Each row of the table is one of 6 crystals of space group Fmmm. The columns hold net spin moment per atom and density of states near the Fermi level, and these were computed in VASP 6.6.1 with r2SCAN. Before these calculations, each structure had been relaxed with PBE.

| crystal | net moment per atom (μB) | DOS within 0.2 eV of the Fermi level (states/eV per atom) |
|---|---|---|
| Fe2Co | 2.43 | 0.43 |
| MnSnBi | 1.15 | 0.57 |
| FeMo2 | 0.77 | 0.63 |
| MnFe3Co2Ni2 | 2.24 | 0.66 |
| MnFe2Co2 | 2.39 | 0.74 |
| Fe2Pd | 2.09 | 0.83 |

The density of states near the Fermi level is highest for Fe2Pd (0.83 states/eV per atom) and lowest for Fe2Co (0.43 states/eV per atom). The net spin moment per atom does not follow the density of states near the Fermi level in any obvious way. Neither one rises or falls with the other across the table.